Here are 14 crystals that contain palladium with their volume per atom and density. The values come from PBE calculations run in VASP.

```
crystal,structure,volume per atom (Å³),density (g/cm³)
Pd4S,P-42_1c,15.19,10.0
Pd4As3PBr4,P1,23.41,5.9
NiPdSiGe,Pm,14.44,7.6
In2Pd3,R-3m,17.86,10.2
Pd4Se,P-42_1c,16.17,10.4
Pd3PtSi2Ge2,Pm,15.93,9.3
Ba2Pd4Bi3P,P4mm,26.42,8.5
LiPd,WC type,14.08,6.7
PdIrGe,P-62m,15.45,13.3
AgPd,P4/mmm,16.45,10.8
NaPd2,P6_3/mmc,18.31,7.1
Co8Pd3Ir3,P3m1,12.93,12.5
Hf2Pd,I4/mmm,19.51,13.1
Li2PdH4,I4/mmm,9.47,3.1
```

The density and the volume per atom don't appear to be related in any obvious way here. Keep in mind that density is just mean atomic mass over volume per atom. If you use u and Å³, a factor of 1.6605 turns the result into g/cm³. Of all the crystals listed, PdIrGe has the highest density and Li2PdH4 the lowest density: 13.3 g/cm³ and 3.1 g/cm³, respectively.